## Point defects in crystals that contain tellurium: maximum shift of a host atom, outward shift of the neighbours, defect formation energy and gap between filled and empty levels

This table covers 16 point defects in crystals that contain tellurium. For each crystal it gives maximum shift of a host atom, outward shift of the neighbours, defect formation energy and gap between filled and empty levels. The values come from PBEsol calculations run in VASP.

```
crystal,crystal structure,defect,max. shift of a host atom (Å),mean outward shift of neighbours (Å),defect formation energy (eV),gap between filled and empty levels (eV)
HgCdTe2,R3m,"Cd-on-Hg antisite, cell of 28 atoms",0.007,-0.006,-0.45,0.0
Cd5Te2SeS2,R3m,"Se-on-S antisite (site 1 of 2), cell of 30 atoms",0.101,0.085,0.02,0.0
Zn2TeSe,R3m,"Te-on-Se antisite, cell of 28 atoms",0.149,0.133,0.45,0.7
K4SnTe4,P-43m,"Te vacancy, cell of 35 atoms",0.292,-0.200,0.66,0.5
Sb4Te5Se,–,"Te vacancy (site 2 of 3), sheet, cell of 19 atoms",0.213,-0.071,1.21,0.3
BiSb3Te6,–,"Te vacancy (site 6 of 6), sheet, cell of 19 atoms",0.202,-0.062,1.29,0.3
Hg2TeSe,P3m1,"Hg-on-Te antisite, cell of 36 atoms",0.340,0.115,1.34,0.0
ZnTe,P6_3mc,"Zn vacancy (site 1 of 3), cell of 35 atoms",0.223,-0.201,1.41,0.0
Zn2CdHg3Te6,P3m1,"Hg vacancy (site 1 of 3), cell of 35 atoms",0.343,-0.323,1.41,0.0
Sb4Te3Se3,–,"Sb vacancy (site 2 of 4), sheet, cell of 19 atoms",2.429,-0.450,1.65,0.0
Ge3SnTe4,Cm,"Te vacancy (site 1 of 3), cell of 23 atoms",3.111,-0.594,1.90,0.0
Pb4TeSe2S,Pmm2,"Se vacancy (site 2 of 2), cell of 31 atoms",0.222,-0.094,2.12,0.0
Pb6Te2Se3S,Pm,"Se-on-Pb antisite (site 6 of 6), cell of 24 atoms",0.415,-0.088,2.20,0.0
MnCd4Te5,I-4,"Te vacancy (next to 4 Cd), cell of 29 atoms",0.853,-0.408,2.50,0.8
MgCd4Te2Se3,Cm,"Se vacancy (next to 4 Cd), cell of 29 atoms",0.867,-0.201,2.68,1.2
Mg4TeSe3,Cm,"Mg vacancy (site 2 of 4), cell of 31 atoms",0.714,-0.344,3.83,0.7
```

Of all crystals in the table, the Mg vacancy in Mg4TeSe3 has the highest defect formation energy, with 3.83 eV. The Cd-on-Hg antisite in HgCdTe2 has the lowest, with −0.45 eV. Sorting by maximum shift of a host atom gives a rough picture of the defect formation energy. Crystals with a larger maximum shift of a host atom mostly also have a higher defect formation energy. The tendency does not hold for every pair. For the Te vacancy in Ge3SnTe4, the maximum shift of a host atom is larger than for the Mg vacancy in Mg4TeSe3 (3.111 Å and 0.714 Å), but the defect formation energy is lower (1.90 eV and 3.83 eV).

The workflow treats the defects as neutral. The reference for exchanged atoms is the pure elements.